This table gives the minimum direct gaps of 7 crystals of four elements. The values come from r2SCANh+SOC calculations run in the unnamed code. The crystal structures had been relaxed with r2SCAN before these calculations. The column with the mean atomic mass comes from the formula alone.

```
crystal	minimum direct gap (eV)	mean atomic mass (u)
Cu2ZnSnS4 (I-42m)	0.977	54.9
SrPtTeO6 (P312)	3.561	56.3
Zn5TeSeS3 (R3m)	1.014	63.0
Cu2HgSnS4 (I-42m)	0.534	71.8
Zn2GeSnAs4 (I-4)	0.826	77.7
Cd5TeSeS3 (R3m)	0.458	86.5
Cd2GeSnAs4 (I-4)	0.357	89.5
```

The minimum direct gap ranges from 0.357 eV for Cd2GeSnAs4 to 3.561 eV for SrPtTeO6. Crystals with a higher mean atomic mass mostly have a smaller minimum direct gap. This is a tendency, and exceptions occur. Against the trend, the minimum direct gap of SrPtTeO6 is larger than that of Cu2ZnSnS4, at 3.561 eV against 0.977 eV. This holds although the mean atomic mass of SrPtTeO6 is higher, at 56.3 u against 54.9 u. The mean minimum direct gap is 1.678 eV for the 3 crystals that contain tellurium. It is 0.673 eV for the remaining crystals.